**Mean nearest-neighbour distance and surface energy for films that contain arsenic**

The table below lists the mean nearest-neighbour distance and surface energy of 10 films that contain arsenic, calculated at the PBE level with VASP.

| crystal | crystal structure | film | mean nearest-neighbour distance (Å) | surface energy (J/m²) |
|---|---|---|---|---|
| Al5As2N3(100) | I-4m2 | 5.3 Å | 2.0444 | 1.033 |
| In3AsPN(010) | Cm | 8.1 Å | 2.3005 | 0.507 |
| Al5SbAs3P(11-20) | R3m | 6.1 Å | 2.4566 | 0.682 |
| Al2In3Sb3As2(11-20) | R3m | 8.9 Å | 2.6568 | 0.369 |
| Mn2As(001) | P4/nmm | 6.3 Å | 2.5505 | 1.111 |
| ZrAs2(001) | Pnma | 9.1 Å | 2.6532 | 1.170 |
| CoNiAs2(11-20) | P-3m1 | 7.2 Å | 2.3246 | 0.986 |
| CeAg2As2(11-20) | P-3m1 | 4.4 Å | 2.6678 | 0.721 |
| Ga3AsN2(100) | I-4m2 | 7.0 Å | 2.0210 | 0.668 |
| Cd2AsCl(11-20) | P3m1 | 6.7 Å | 2.5925 | 0.142 |

The largest mean nearest-neighbour distance belongs to CeAg2As2(11-20) (2.6678 Å) and the smallest to Ga3AsN2(100) (2.0210 Å). The mean nearest-neighbour distance shows no clear dependence on the surface energy in these results.